Calculated mean nearest-neighbour distance and static permittivity of crystals that contain nitrogen

We calculate the mean nearest-neighbour distance and static permittivity of 6 crystals that contain nitrogen with PBE in VASP 6.6.1, and the table below gives the results.

| crystal | structure | mean nearest-neighbour distance (Å) | static relative permittivity |
|---|---|---|---|
| H4NF | P6_3mc | 1.1535 | 4.0 |
| BC2N | P222_1 | 1.5554 | 6.7 |
| InB3N4 | P-43m | 1.7174 | 14.2 |
| Ge2N2O | Cmc2_1 | 1.8047 | 7.8 |
| ScGaN2 | R-3m | 2.1885 | 52.9 |
| Sr2BrN | R-3m | 2.8080 | 15.8 |

- Sorting the rows by static permittivity shows that the mean nearest-neighbour distance mostly grows along with it, so a higher static permittivity tends to mean a larger mean nearest-neighbour distance.
- InB3N4 and Ge2N2O go against this tendency: InB3N4 has the higher static permittivity (14.2 against 7.8), yet its mean nearest-neighbour distance is smaller, 1.7174 Å against 1.8047 Å.
- Of all entries, Sr2BrN shows the largest mean nearest-neighbour distance (2.8080 Å) and H4NF the smallest mean nearest-neighbour distance (1.1535 Å).